The table below lists the volume per atom, lattice parameter b, lattice parameter c and electron mean free path at 300 K of 7 crystals of space group Pnnm that contain carbon. I calculate all values with PBEsol in the unnamed plane-wave code.

| crystal | volume per atom (Å³) | b (Å) | c (Å) | electron mean free path at 300 K (nm) |
|---|---|---|---|---|
| Zr2CN | 12.3 | 5.559 | 3.21 | 4 |
| Hf2CN | 11.9 | 5.487 | 3.17 | 5 |
| Nb2C | 13.7 | 5.470 | 3.06 | 8 |
| Ta2C | 13.6 | 5.468 | 3.05 | 11 |
| W2C | 12.3 | 5.237 | 3.01 | 4 |
| Mo2C | 12.2 | 5.204 | 3.00 | 4 |
| Ti2CN | 9.6 | 5.141 | 2.96 | 3 |

The volume per atom is largest for Nb2C, at 13.7 Å³, and smallest for Ti2CN, at 9.6 Å³. On the whole, the electron mean free path at 300 K rises with the volume per atom: where the volume per atom is larger, the electron mean free path at 300 K tends to be longer too. Zr2CN and Hf2CN go against this: Zr2CN has the larger volume per atom (12.3 Å³ against 11.9 Å³), yet its electron mean free path at 300 K is shorter, 4 nm against 5 nm. The crystals that contain nitrogen (3 of them) have a mean volume per atom of 11.3 Å³, the others one of 12.9 Å³. With one element going down a group (Ti2CN 9.6 Å³, Zr2CN 12.3 Å³, Hf2CN 11.9 Å³), the volume per atom changes direction along the way.